The table below lists the band gaps of 6 crystals that contain barium, as calculated with r2SCAN in GPAW 26.7.0. Prior to these calculations, all structures were relaxed with PBEsol. The mean atomic mass is determined by the formula alone and does not come from the calculations.

| crystal | structure | mean atomic mass (u) | band gap (eV) |
|---|---|---|---|
| BaCl2 | fluorite | 69 | 6.06 |
| Ba3Ti2SnO9 | Cmmm | 51 | 2.73 |
| Ba2TiPbO6 | Fm-3m | 63 | 1.97 |
| BaHfS3 | P3m1 | 82 | 1.75 |
| BaPb | Cmcm | 172 | 0.00 |
| BaFe2AsP | I4mm | 71 | 0.00 |

A larger band gap tends to go with a lower mean atomic mass in this table. BaCl2 and Ba3Ti2SnO9 run against this tendency. Although BaCl2 has the larger band gap (6.06 eV, compared with 2.73 eV for Ba3Ti2SnO9), its mean atomic mass of 69 u is higher than the 51 u of Ba3Ti2SnO9. Some of the crystals considered here exist only on paper, and calculations of this kind give no indication of whether all of them can be made.